# Data for crystals that contain copper: mean nearest-neighbour distance, formation energy and density

This table holds calculated mean nearest-neighbour distance, formation energy and density for 11 crystals that contain copper. I ran the calculations in Quantum ESPRESSO 7.5 at the PBEsol level. The column with the mean atomic mass is taken from the formula, not from the calculations.

```
crystal        structure  mean nearest-neighbour distance (Å)  mean atomic mass (u)  formation energy (eV/atom)  density (g/cm³)
CuCrO2              R-3m                               1.8686                    37                     -1.4362              5.7
InCuSiO4      I2_12_12_1                               1.7662                    39                     -1.7333              5.3
Cu2ClF            P4/mmm                               2.2294                    45                     -0.5092              5.7
Al4CuRh             I422                               2.5377                    46                     -0.4421              5.1
MgCdCu4Sn2S8       P-42m                               2.3272                    55                     -0.5367              4.5
Cu2SnS3               Cc                               2.2923                    57                     -0.3709              4.9
Mn4Cu4As3P          Amm2                               2.3690                    61                     -0.0522              7.8
Ni3Cu7Ag2          P-4m2                               2.5210                    70                      0.1020              9.7
Al6CuPt3Rh2         Cmmm                               2.6141                    85                     -0.8827             10.3
In2NiCu2Au          P3m1                               2.6177                   102                     -0.0636             11.3
CuPt7              Fm-3m                               2.7422                   179                     -0.0736             20.3
```

The density of CuPt7, 20.3 g/cm³, is the highest in the table, and that of MgCdCu4Sn2S8, 4.5 g/cm³, is the lowest. As a rule, the mean atomic mass and the density rise together in this table, though not in every case. I note MgCdCu4Sn2S8 and CuCrO2 as one departure from the rule. The mean atomic mass of MgCdCu4Sn2S8 (55 u) is higher than that of CuCrO2 (37 u), and still its density, 4.5 g/cm³, is lower than 5.7 g/cm³. MgCdCu4Sn2S8 is less dense than CuCrO2 even though its atoms are heavier. The reason is that they take up more room, with a volume per atom of 20.473 Å³ against 10.724 Å³.